## Calculated band gap and volume per atom of crystals of space group R3

The following table gives band gap and volume per atom for 10 crystals of space group R3. Each value is a calculated one. The method is PBEsol, and the program is VASP. Whether every crystal here can be made is not shown by these calculations. Some have only been described on paper.

| crystal | band gap (eV) | volume per atom (Å³) |
|---|---|---|
| Al5BN6 | 4.3 | 9.61 |
| LaYSc2O6 | 4.1 | 14.29 |
| Li7SbO6 | 3.7 | 9.26 |
| Ti2AlCuO6 | 1.0 | 9.72 |
| V2AgHO6 | 1.0 | 10.41 |
| GaIn6P7 | 0.7 | 24.55 |
| InAgAu4 | 0.0 | 17.50 |
| LiCuIr2O6 | 0.0 | 10.01 |
| GaIn6As7 | 0.0 | 27.39 |
| GaIn6Sb7 | 0.0 | 33.73 |

In this table, the volume per atom of GaIn6Sb7 is the largest, at 33.73 Å³. That of Li7SbO6 is the smallest, at 9.26 Å³. The band gap tends to fall as the volume per atom rises. When the volume per atom is larger, the band gap is mostly smaller. An exception is LaYSc2O6. Its volume per atom of 14.29 Å³ is larger than the 9.72 Å³ of Ti2AlCuO6. Its band gap of 4.1 eV is larger than the 1.0 eV of Ti2AlCuO6. In the series GaIn6P7 24.55 Å³, GaIn6As7 27.39 Å³, GaIn6Sb7 33.73 Å³, one element moves down its group. The volume per atom increases with each step.